For this screening we calculated the maximum zone-centre phonon frequency without LO shift, formation energy and volume per atom of 9 crystals that contain iridium using LDA as implemented in VASP 6.6.1, and the results are collected in the table.

```
crystal      structure  max. phonon at Γ, no LO shift (cm⁻¹)  formation energy (eV/atom)  volume per atom (Å³)
Pd3Ir            P-3m1                                231.68                        0.07                14.140
IrMoSi    half-Heusler                                298.49                       -0.28                16.145
NbCo2Ir         P4/mmm                                245.11                       -0.40                12.432
TiCo2Ir         P4/mmm                                275.22                       -0.51                11.814
Al2CuIr        Heusler                                325.75                       -0.60                13.031
MgZrAlIr         F-43m                                338.94                       -0.68                16.037
Al2CoIr        Heusler                                365.84                       -0.83                12.220
AlIr         CsCl type                                295.91                       -0.97                13.203
YIr2Si2         I4/mmm                                509.16                       -1.13                15.975
```

The maximum zone-centre phonon frequency without LO shift and the formation energy pull in opposite directions. A higher maximum zone-centre phonon frequency without LO shift usually means a lower formation energy. Not every crystal fits, though. IrMoSi has a maximum zone-centre phonon frequency without LO shift of 298.49 cm⁻¹ against 275.22 cm⁻¹ for TiCo2Ir, but its formation energy, at -0.28 eV/atom, is higher than the -0.51 eV/atom of TiCo2Ir. The highest maximum zone-centre phonon frequency without LO shift belongs to YIr2Si2 and the lowest maximum zone-centre phonon frequency without LO shift to Pd3Ir, with 509.16 cm⁻¹ and 231.68 cm⁻¹ respectively.